# Drude plasma energy, mean nearest-neighbour distance and product of resistivity and mean free path for a set of elemental crystals

The table below lists 6 elemental crystals with their Drude plasma energy, mean nearest-neighbour distance and product of resistivity and mean free path, all calculated with revTPSS in VASP.

| crystal | structure | Drude plasma energy (eV) | mean nearest-neighbour distance (Å) | resistivity × mean free path (×10⁻¹⁶ Ω m²) |
|---|---|---|---|---|
| Ba | fcc | 2.57 | 4.45 | 23.78 |
| Nb | bcc | 9.28 | 2.86 | 3.91 |
| Pt | fcc | 8.87 | 2.77 | 3.52 |
| Mo | bcc | 8.69 | 2.72 | 6.03 |
| W | bcc | 7.57 | 2.72 | 8.49 |
| Ir | fcc | 10.66 | 2.71 | 3.71 |

Broadly speaking, the crystals whose Drude plasma energy is higher are the ones whose product of resistivity and mean free path is smaller. One exception is Nb compared with Pt: Nb has the higher Drude plasma energy of the two (9.28 eV against 8.87 eV), yet its product of resistivity and mean free path is larger (3.91 ×10⁻¹⁶ Ω m² against 3.52 ×10⁻¹⁶ Ω m²). The largest product of resistivity and mean free path in the table belongs to Ba (23.78 ×10⁻¹⁶ Ω m²), and the smallest to Pt (3.52 ×10⁻¹⁶ Ω m²).